The table below lists 8 crystals of space group R-3m with their maximum zone-centre phonon frequency without LO shift and formation energy, all calculated with LDA in Quantum ESPRESSO 7.5.

```
crystal,"max. phonon at Γ, no LO shift (cm⁻¹)",formation energy (eV/atom)
LiSbTe2,223,-0.4477
Ba2PCl,225,-1.7744
CsICl2,272,-1.4511
Ba2NCl,373,-1.5869
AgBiF4,417,-2.0586
LiICl2,443,-0.9839
LiBiF4,455,-2.6782
MgZnO2,551,-2.3324
```

The extremes of the formation energy are LiSbTe2 at −0.4477 eV/atom and LiBiF4 at −2.6782 eV/atom. There is a tendency for the maximum zone-centre phonon frequency without LO shift to be lower where the formation energy is higher. LiICl2 and Ba2PCl go against this: the formation energy of LiICl2 is higher (−0.9839 eV/atom against −1.7744 eV/atom), yet its maximum zone-centre phonon frequency without LO shift is higher (443 cm⁻¹ against 225 cm⁻¹).